For 7 crystals of two elements, the density and volume per atom given here were calculated with revPBE, using ABACUS.

```
crystal    structure  density (g/cm³)  volume per atom (Å³)
LiCl       rock salt             1.96                  17.9
LiF        rock salt             2.45                   8.8
RbCl       rock salt             2.47                  40.6
ZnSe     zinc blende             4.92                  24.4
GaAs     zinc blende             4.96                  24.2
SnSe            Pnma             5.50                  29.9
NiS        NiAs type             5.51                  13.7
```

With 5.51 g/cm³, NiS shows the highest density of the set, while LiCl, with 1.96 g/cm³, shows the lowest. Comparing the volume per atom with the density across the table reveals no evident trend. The density equals the mean atomic mass divided by the volume per atom. With the mass in u and the volume in Å³, multiplying by 1.6605 gives the density in g/cm³.